Films with (110) faces that contain germanium and their calculated work function and density of states near the Fermi level

For 7 films with (110) faces that contain germanium, the work function and density of states near the Fermi level given below were calculated at the PBE level using GPAW 26.7.0 with local orbitals.

```
crystal,crystal structure,film,work function (eV),DOS within 0.2 eV of the Fermi level (states/eV per atom)
LiMgAgGe(110),–,"9 Å, Mg at the surface",3.72,0.215
LiInAgGe(110),–,"9 Å, In at the surface",3.62,0.266
LiAgPdGe(110),–,"9 Å, Pd at the surface",4.24,0.332
LiAg2Ge(110),–,"9 Å, Ag at the surface",4.21,0.334
GePb(110),zinc blende,6.8 Å,4.44,0.419
W2MoSi4Ge2(110),Imm2,9.3 Å,4.61,0.481
MoSiGe(110),I4mm,4.6 Å,4.30,0.725
```

Density of states near the Fermi level and work function broadly go together in this set, with a higher density of states near the Fermi level usually matched by a larger work function. LiInAgGe(110) and LiMgAgGe(110) run against this tendency. The density of states near the Fermi level of LiInAgGe(110) is higher (0.266 states/eV per atom against 0.215 states/eV per atom), yet its work function is smaller (3.62 eV against 3.72 eV). Among the crystals listed, MoSiGe(110) has the highest density of states near the Fermi level (0.725 states/eV per atom) and LiMgAgGe(110) the lowest (0.215 states/eV per atom). The 4 crystals that contain lithium have a mean density of states near the Fermi level of 0.287 states/eV per atom, compared with 0.542 states/eV per atom for the rest.